The mean nearest-neighbour distance, density of states near the Fermi level and work function of 6 films that contain potassium were calculated with PBEsol, using Quantum ESPRESSO 7.5, and are collected in the table.

| crystal | crystal structure | film | mean nearest-neighbour distance (Å) | DOS within 0.2 eV of the Fermi level (states/eV per atom) | work function (eV) |
|---|---|---|---|---|---|
| KLaNb2O6(100) | I-42m | 11.3 Å | 2.08 | 0.343 | 2.949 |
| KNi2Se2(101) | I4/mmm | 3.7 Å | 2.45 | 0.811 | 4.350 |
| K2MoCl6(111) | Fm-3m | 11.2 Å | 2.58 | 0.609 | 5.143 |
| KTiSe2(11-20) | R3m | 5.6 Å | 2.66 | 0.444 | 3.236 |
| KBaSr2(010) | – | 13 Å, K at the surface | 4.08 | 1.163 | 2.368 |
| CsK(101) | P4/mmm | 11.7 Å | 4.76 | 0.934 | 2.243 |

The data show a tendency for the mean nearest-neighbour distance to be larger in crystals whose density of states near the Fermi level is higher. Comparing KNi2Se2(101) with KTiSe2(11-20) gives a counterexample. The density of states near the Fermi level of KNi2Se2(101) (0.811 states/eV per atom) exceeds that of KTiSe2(11-20) (0.444 states/eV per atom), while the mean nearest-neighbour distance of KNi2Se2(101) (2.45 Å) is smaller than that of KTiSe2(11-20) (2.66 Å).